**Computed distance to the site's neighbours and change in volume per atom for a set of point defects in crystals that contain gallium**

Unnamed-code calculations at the PBEsol level supplied the distance to the site's neighbours and change in volume per atom of the 7 point defects in crystals that contain gallium collected here.

```
crystal    crystal structure                                                              defect  mean distance to neighbours (Å)  change in volume (%)
ThGaIr                 P-62m                                          Ag-doped, cell of 27 atoms                             2.98                   1.1
AlGaFe3                 R-3m                                                            16.7% Cd                             2.71                   1.0
GaSb             zinc blende                                          Pt-doped, cell of 32 atoms                             2.55                  -0.9
AlGaSbAs                Pmm2                                          Si-doped, cell of 32 atoms                             2.43                  -0.2
Ga3B4P7                I-4m2                                                              25% Al                             2.30                   8.6
AlGaO3                   R-3                                          Hg-doped, cell of 40 atoms                             2.23                   2.8
GaIn3AsN3                 Cm  C-doped, +1% biaxial strain in the (11-20) plane, cell of 32 atoms                             2.15                   0.0
```

Knowing the distance to the site's neighbours of a crystal here says little about its change in volume per atom. Of all the crystals listed, Ga3B4P7 with 25% Al has the largest change in volume per atom (8.6 %) and Pt-doped GaSb the smallest change in volume per atom (-0.9 %).